### Crystals of four elements: density, mean nearest-neighbour distance and formation energy

For 10 crystals of four elements, the table gives the density, mean nearest-neighbour distance and formation energy as calculated with HSE06 in VASP 6.6.1. Mean atomic masses are obtained from the formulas, independently of any calculation.

| crystal | density (g/cm³) | mean nearest-neighbour distance (Å) | mean atomic mass (u) | formation energy (eV/atom) |
|---|---|---|---|---|
| Sc4CuAg3O8 (R-3m) | 5.27 | 2.04 | 43.44 | -2.458 |
| SrGe2PbO6 (Fm-3m) | 8.00 | 2.07 | 53.61 | -1.830 |
| AlGaAg2O4 (P-3m1) | 6.76 | 2.00 | 47.06 | -1.682 |
| Mg3ZnSe2S2 (Pm) | 3.17 | 2.43 | 45.04 | -1.323 |
| Ag4WMoO8 (F-43m) | 6.69 | 1.99 | 59.95 | -1.242 |
| AgHgSI (Pmma) | 6.37 | 2.59 | 116.86 | -0.351 |
| Ga4Ge2SeS (I-4) | 4.79 | 2.45 | 66.90 | -0.350 |
| Cu2HgSnTe4 (Aem2) | 6.55 | 2.65 | 119.60 | -0.266 |
| ZnCdSi2As4 (I-4) | 4.87 | 2.41 | 66.71 | -0.238 |
| CaMgPb2P4 (P222_1) | 4.40 | 2.62 | 75.33 | -0.204 |

Crystals with a higher formation energy mostly have a higher mean atomic mass as well. Compare ZnCdSi2As4 with AgHgSI: the formation energy is -0.238 eV/atom and -0.351 eV/atom, so ZnCdSi2As4 has the higher formation energy. The mean atomic mass of ZnCdSi2As4 (66.71 u) is nevertheless lower than that of AgHgSI (116.86 u). Mg3ZnSe2S2 and SrGe2PbO6 deviate too: the higher formation energy belongs to Mg3ZnSe2S2 (-1.323 eV/atom, against -1.830 eV/atom for SrGe2PbO6), but so does the lower mean atomic mass (45.04 u, against 53.61 u). In the table, CaMgPb2P4 has the highest formation energy, at -0.204 eV/atom, and Sc4CuAg3O8 has the lowest formation energy, at -2.458 eV/atom.